## Computed band gap, ionisation energy and electron affinity for films that contain boron

We calculated the band gap, ionisation energy and electron affinity of 10 films that contain boron with HSE06@PBE, using GPAW, and the results are given below. The structures had been relaxed beforehand with LDA.

\begin{tabular}{lrrrrr}
\hline
crystal & crystal structure & film & band gap (eV) & ionisation energy (eV) & electron affinity (eV) \\
\hline
BN(11-20) & wurtzite & 5.1 Å & 5.442 & 7.4 & 1.96 \\
NbBO4(110) & I4\_1/amd & 4.4 Å & 4.543 & 9.0 & 4.45 \\
B3PN2(100) & Imm2 & 8.3 Å & 2.724 & 6.6 & 3.86 \\
LiBSe2(11-20) & P3m1 & 7.0 Å & 2.297 & 5.3 & 3.00 \\
BP(110) & – & 8 Å, P at the surface & 1.290 & 6.1 & 4.79 \\
B5As2P3(110) & – & 8 Å, As at the surface & 1.203 & 5.6 & 4.39 \\
B3SbAs2(100) & Imm2 & 6.9 Å & 1.175 & 5.5 & 4.30 \\
GaBSbAs(11-20) & R3m & 7.6 Å & 1.145 & 5.1 & 3.95 \\
B2PN(11-20) & R3m & 8.6 Å & 1.088 & 5.2 & 4.08 \\
B6AsP2N3(10-10) & P31m & 13.0 Å & 0.679 & 4.3 & 3.62 \\
\hline
\end{tabular}

For band gap, the extremes were BN(11-20) at 5.442 eV and B6AsP2N3(10-10) at 0.679 eV. As a tendency, crystals with a higher ionisation energy also showed a larger band gap. This did not hold for B5As2P3(110) and LiBSe2(11-20). B5As2P3(110) had a higher ionisation energy (5.6 eV, against 5.3 eV for LiBSe2(11-20)), and yet its band gap was smaller: 1.203 eV against 2.297 eV. For the crystals that contain arsenic, 4 in all, the mean band gap came to 1.050 eV. The others averaged 2.897 eV.